Computed values for crystals of space group P4/nmm that contain fluorine: band gaps

The table below gives the band gaps of 8 crystals of space group P4/nmm that contain fluorine, calculated with HSE06@PBE in GPAW 26.7.0. All crystal structures were relaxed beforehand with r2SCAN. Unlike the other values, the mean atomic mass is fixed by the formula and was not calculated.

```
crystal	mean atomic mass (u)	band gap (eV)
SrClF	47	7.39
CaClF	32	7.39
BaClF	64	6.87
GeClF	42	3.54
PbBrF	102	3.42
PbIF	118	2.72
BaCdAsF	86	1.64
BaCdSbF	98	0.84
```

There is a general tendency for a higher mean atomic mass to be accompanied by a smaller band gap. PbBrF is an exception: its mean atomic mass is higher than that of BaCdAsF (102 u against 86 u), yet its band gap is larger (3.42 eV against 1.64 eV). The comparison of PbIF with BaCdSbF gives a further exception. The mean atomic mass is 118 u for PbIF and 98 u for BaCdSbF, so PbIF has the higher mean atomic mass, yet its band gap of 2.72 eV is larger than the value of 0.84 eV for BaCdSbF. The mean band gap is 6.30 eV for the 4 crystals that contain chlorine and 2.15 eV for the remainder.